**Films that contain arsenic: band gap, electron affinity and mean nearest-neighbour distance**

The table we put together listed the band gap, electron affinity and mean nearest-neighbour distance of 10 films that contain arsenic, all calculated with PBE+D3(BJ) in CP2K.

```
crystal	crystal structure	film	band gap (eV)	electron affinity (eV)	mean nearest-neighbour distance (Å)
Al2AsP(11-20)	R3m	3.9 Å	2.061	3.72	2.33
Al4As3P(10-10)	–	14 Å, P at the surface	1.640	4.05	2.40
AlAs(110)	zinc blende	8.1 Å	1.156	4.06	2.45
Al2GaAs2P(010)	Imm2	18.0 Å	1.067	4.25	2.39
AlGa2In3As3P3(10-10)	P31m	6.2 Å	0.937	4.31	2.45
InAs(110)	zinc blende	8.6 Å	0.811	4.07	2.65
Ga5As2P3(110)	–	10 Å, As at the surface	0.795	3.99	2.36
Al4SbAs3(10-10)	–	14 Å, Sb at the surface	0.693	3.74	2.47
AlGaBiAs(11-20)	R3m	8.6 Å	0.658	3.86	2.54
In5SbAs2P2(100)	Imm2	6.6 Å	0.544	4.32	2.62
```

Of all the crystals, Al2AsP(11-20) had the largest band gap, 2.061 eV, and In5SbAs2P2(100) had the smallest band gap, 0.544 eV. There was a rough trend the other way round: a larger band gap tended to come with a smaller mean nearest-neighbour distance. An exception we marked was AlAs(110). Its band gap of 1.156 eV was larger than the 0.795 eV of Ga5As2P3(110), but its mean nearest-neighbour distance of 2.45 Å came out larger than the 2.36 Å of Ga5As2P3(110). We grouped together the 7 crystals that contain aluminium. Their band gap averaged 1.173 eV, while the other crystals averaged 0.717 eV.